## Calculated effective electron mass, density and volume per atom of crystals of space group R3m

The following table reports calculated effective electron mass, density and volume per atom for 10 crystals of space group R3m, obtained with PBEsol in ABINIT. The mean atomic mass is determined by the composition and is therefore not an outcome of the calculations.

```
crystal     electron mass (mₑ)  mean atomic mass (u)  density (g/cm³)  volume per atom (Å³)
SiC                       0.34                    20             3.23                 10.31
Zr2Si3GeN8                0.23                    32             5.16                 10.38
ScGaO3                    0.28                    33             4.70                 11.49
Si3GeSn2N8                0.24                    36             5.90                 10.18
AlInO3                    0.26                    38             5.78                 10.91
ScZnInO4                  0.26                    41             5.45                 12.58
GaInP2                    0.08                    62             4.50                 22.75
MgZnSe2                   0.13                    62             4.25                 24.21
ZrTiPb2O6                 1.15                    65             8.12                 13.28
ZnCdTe2                   0.07                   108             5.79                 31.05
```

A higher mean atomic mass is, for most of the crystals, accompanied by a larger volume per atom. This trend is not without exceptions. Si3GeSn2N8 has a higher mean atomic mass than Zr2Si3GeN8 (36 u against 32 u), yet its volume per atom is smaller (10.18 Å³ against 10.38 Å³). With a volume per atom of 31.05 Å³, ZnCdTe2 stands at the upper end of the range, while Si3GeSn2N8, at 10.18 Å³, marks the lower end.